We calculated the maximum atomic spin moment and Fermi velocity of 16 crystals of three elements with PBEsol. The calculations were run in VASP. The results are in the table. The mean atomic mass is fixed by the formula. The calculations do not change it.

```
crystal                max. spin moment of an atom (μB)  mean atomic mass (u)  mean Fermi velocity (×10⁵ m/s)
GaFe2Co (Heusler)                                 2.004                    60                             2.5
NiPt2Ru (Heusler)                                 1.143                   137                             2.6
NdBC (I4mm)                                       2.775                    56                             0.8
TlFeCo2 (Heusler)                                 2.829                    95                             5.1
MnFeMo2 (P4/mmm)                                  1.826                    76                             2.5
MnCoNi2 (P3m1)                                    1.059                    58                             2.4
MnNi2P (Heusler)                                  3.321                    51                             3.9
NiPt2Rh (P3m1)                                    0.840                   138                             2.9
MnGa2Ru (P4/mmm)                                  2.496                    74                             3.8
CoNiPd2 (P2/m)                                    1.943                    83                             2.5
Mn2CoSb (F-43m)                                   2.931                    73                             1.3
Mn2NiPt (P4/mmm)                                  3.453                    91                             3.9
MgCoO2 (P4/mmm)                                   1.365                    29                             2.6
Co2CuAg (R3m)                                     1.668                    72                             4.7
LiCeBi (half-Heusler)                             1.055                   119                             1.0
MnNi2Pt (Pmmm)                                    3.125                    92                             2.1
```

The maximum atomic spin moment does not tell us much about the mean atomic mass in this table. There is no clear pattern. The maximum atomic spin moment is largest for Mn2NiPt, at 3.453 μB. It is smallest for NiPt2Rh, at 0.840 μB. 7 crystals in the table contain manganese. Their mean maximum atomic spin moment is 2.602 μB. The other crystals have a mean maximum atomic spin moment of 1.736 μB.